Point defects in crystals that contain niobium: substitution energy and distance to the site's neighbours

Below are 6 point defects in crystals that contain niobium. The columns give their substitution energy and distance to the site's neighbours. These values come from PBEsol calculations in the unnamed code.

| crystal | crystal structure | defect | substitution energy (eV) | mean distance to neighbours (Å) |
|---|---|---|---|---|
| Nb3In | Pm-3n | Ti-doped, cell of 32 atoms | −0.3 | 3.059 |
| Nb2AlC | P6_3/mmc | Sn-doped, cell of 32 atoms | 0.1 | 2.999 |
| KNbO3 | Amm2 | Sr-doped, cell of 30 atoms | −2.5 | 2.775 |
| TaNbAsP | Imm2 | Ge-doped, cell of 36 atoms | 1.0 | 2.599 |
| Ta3NbS8 | – | Cl-doped, sheet, cell of 36 atoms | −0.7 | 2.560 |
| NbVC2 | P-6m2 | B-doped, cell of 36 atoms | 0.0 | 2.198 |

Knowing the distance to the site's neighbours does not help to predict the substitution energy for these crystals. Of all crystals here, Ti-doped Nb3In has the largest distance to the site's neighbours. Its value is 3.059 Å. The smallest distance to the site's neighbours is that of B-doped NbVC2, at 2.198 Å. Defects are taken as neutral. The reference for exchanged atoms is the pure elements.